For 16 crystals of space group P2_1/m that contain silicon, the volume per atom, density of states near the Fermi level and formation energy were calculated with PBE, using GPAW. The results are given in the table below.

```
crystal   volume per atom (Å³)  DOS within 0.2 eV of the Fermi level (states/eV per atom)  formation energy (eV/atom)
Zr2SiGe                  18.31                                                      0.260                      -0.889
ZrHfSi2                  17.48                                                      0.253                      -0.883
ZrTiSi2                  16.42                                                      0.308                      -0.830
HfTiSi2                  16.18                                                      0.281                      -0.771
Pt2SiGe                  16.17                                                      0.259                      -0.559
PdPtSiGe                 16.04                                                      0.286                      -0.546
PtIrSiGe                 15.71                                                      0.156                      -0.567
PdPtSi2                  15.27                                                      0.252                      -0.595
TiPdSi2                  15.22                                                      0.355                      -0.488
TiTaSi2                  15.16                                                      0.532                      -0.605
PtIrSi2                  14.96                                                      0.137                      -0.708
Ru2SiGe                  14.36                                                      0.736                      -0.373
NiIrSiGe                 14.31                                                      0.287                      -0.462
TiVSi2                   14.12                                                      0.690                      -0.570
NiRuSiGe                 13.86                                                      0.376                      -0.399
Co2SiGe                  12.50                                                      0.560                      -0.349
```

The largest volume per atom in the table belongs to Zr2SiGe (18.31 Å³), and the smallest belongs to Co2SiGe (12.50 Å³). The formation energy and the volume per atom mostly move in opposite directions. A crystal with a higher formation energy usually has a smaller volume per atom.

One exception: Pt2SiGe has a higher formation energy than PtIrSi2 (-0.559 eV/atom against -0.708 eV/atom), while the volume per atom of Pt2SiGe is larger (16.17 Å³ against 14.96 Å³). A further exception appears for PdPtSiGe and TiTaSi2. Although the formation energy of PdPtSiGe (-0.546 eV/atom) is higher than that of TiTaSi2 (-0.605 eV/atom), the volume per atom of PdPtSiGe, 16.04 Å³, is larger than the 15.16 Å³ found for TiTaSi2. The mean volume per atom is 17.40 Å³ for the 3 crystals that contain zirconium, and 14.91 Å³ for all the others.